# Minimum direct gap and effective electron mass of crystals that contain gallium

Each row gives minimum direct gap and effective electron mass for one of 12 crystals that contain gallium. The values come from LDA calculations in CP2K 2026.2. The geometries used here come from a prior PBEsol relaxation.

| crystal | minimum direct gap (eV) | electron mass (mₑ) |
|---|---|---|
| LaYGa2O6 (P4/mmm) | 3.4 | 0.46 |
| Y2GaInO6 (P-6m2) | 2.6 | 0.37 |
| Ga4InAs2P3 (Cm) | 0.6 | 0.05 |
| Zn2GaPN4 (I-4) | 3.1 | 0.31 |
| Sc2GaN3 (P3m1) | 2.4 | 0.32 |
| AlGaO3 (R3c) | 3.9 | 0.33 |
| AlGa2As2P (P3m1) | 0.8 | 0.07 |
| Ga3InAsP3 (Cm) | 0.8 | 0.06 |
| ScGa4BN6 (P3m1) | 2.3 | 0.25 |
| ScAl3Ga2N6 (P3m1) | 2.9 | 0.95 |
| AlGa2AsN4 (Pm) | 0.8 | 0.43 |
| Sc2GaIn3N6 (Cm) | 1.3 | 0.21 |

The largest minimum direct gap is found for AlGaO3, with 3.9 eV. The smallest is found for Ga4InAs2P3, with 0.6 eV. Crystals with a larger minimum direct gap mostly have a larger effective electron mass as well. The tendency does not hold for Zn2GaPN4 and AlGa2AsN4. Here Zn2GaPN4 has the larger minimum direct gap, 3.1 eV against 0.8 eV, but a smaller effective electron mass, 0.31 mₑ against 0.43 mₑ. The 4 crystals that contain arsenic have a mean minimum direct gap of 0.8 eV. The others have a mean of 2.7 eV.